## Shear modulus and bulk modulus of crystals of space group Cmmm, a worked exercise

Consider the following 16 crystals of space group Cmmm. Their shear modulus and bulk modulus were calculated using VASP 6.6.1 at the LDA level, and the results are given in the table. The mean atomic mass is simply worked out from the formula, and so stands apart from the calculated values.

| crystal | shear modulus (GPa) | mean atomic mass (u) | bulk modulus (GPa) |
|---|---|---|---|
| NbWO4 | 126.3 | 57 | 296 |
| Na3Pb2 | 8.3 | 97 | 19 |
| TaSi | 92.7 | 105 | 199 |
| MoSnO4 | 87.7 | 46 | 223 |
| SiPbO4 | 58.6 | 50 | 219 |
| TiSi | 63.9 | 38 | 151 |
| TaV2W3 | 98.5 | 139 | 274 |
| WSiGe | 181.5 | 95 | 225 |
| HfGeO4 | 121.0 | 53 | 245 |
| RhIr3O8 | 104.4 | 67 | 313 |
| SnSiO4 | 133.8 | 35 | 258 |
| Al2Co | 65.8 | 38 | 158 |
| VWO4 | 137.9 | 50 | 299 |
| TiSiO4 | 154.8 | 23 | 280 |
| MgZnF4 | 43.0 | 28 | 123 |
| SiGeO4 | 173.3 | 27 | 289 |

Crystals with a higher shear modulus tend, on the whole, to have a higher bulk modulus as well. Compare WSiGe with RhIr3O8: WSiGe has the higher shear modulus, 181.5 GPa as against 104.4 GPa, and yet its bulk modulus (225 GPa) is lower than that of RhIr3O8 (313 GPa).

Looking down the shear modulus column, the values run from 8.3 GPa for Na3Pb2 up to 181.5 GPa for WSiGe. Taking the 3 crystals that contain germanium on their own, we find a mean shear modulus of 158.6 GPa. For the remainder the mean is 90.4 GPa.